The table covers 18 crystals of space group R3. Each row gives the formation energy, band gap, density and effective electron mass as calculated with PBEsol in VASP 6.6.1.

| crystal | formation energy (eV/atom) | band gap (eV) | density (g/cm³) | electron mass (mₑ) |
|---|---|---|---|---|
| Rh3IrSb4Se4 | −0.57 | 0.615 | 9.216 | 0.3 |
| ZnGeBi2O6 | −1.47 | 3.015 | 8.877 | 0.7 |
| NiSnBi2O6 | −1.28 | 0.822 | 8.858 | 1.1 |
| In3BiO6 | −1.54 | 1.740 | 7.934 | 0.8 |
| ZrHfCd2O6 | −2.57 | 2.493 | 7.686 | 0.4 |
| HfTiCd2O6 | −2.46 | 2.445 | 7.649 | 0.4 |
| Al2Ga3Bi3O12 | −1.90 | 1.953 | 7.218 | 1.7 |
| K2Li2Ta3NbO12 | −2.69 | 2.737 | 6.215 | 1.1 |
| BaSrScSbO6 | −2.82 | 3.656 | 6.042 | 0.6 |
| ZnCdSi2O6 | −2.18 | 2.963 | 5.585 | 0.3 |
| Cr2AlSbSe6 | −0.48 | 0.552 | 5.269 | 0.8 |
| Sc3AlGa4O12 | −2.69 | 4.142 | 5.120 | 0.4 |
| V2AgHO6 | −1.69 | 1.015 | 4.892 | 1.7 |
| KNaSb2O6 | −1.71 | 2.714 | 4.581 | 0.4 |
| InSnPS6 | −0.27 | 0.691 | 4.163 | 0.2 |
| Ti3Si3N8 | −1.19 | 1.629 | 3.653 | 1.6 |
| Mg2VBO6 | −2.57 | 2.925 | 3.614 | 2.8 |
| Sc2AlN3 | −1.68 | 1.282 | 3.605 | 0.6 |

There is a tendency for the band gap to be smaller where the formation energy is higher. ZnGeBi2O6 has a higher formation energy than HfTiCd2O6 (−1.47 eV/atom vs. −2.46 eV/atom), yet the band gap of ZnGeBi2O6 is larger: 3.015 eV vs. 2.445 eV.

A close match in formation energy does not mean a close band gap. V2AgHO6 and KNaSb2O6 have −1.69 eV/atom and −1.71 eV/atom, but 1.015 eV and 2.714 eV. The formation energy ranges from −2.82 eV/atom for BaSrScSbO6 up to −0.27 eV/atom for InSnPS6. For the 13 crystals that contain oxygen, the mean formation energy comes to −2.12 eV/atom, compared with −0.84 eV/atom for all other entries.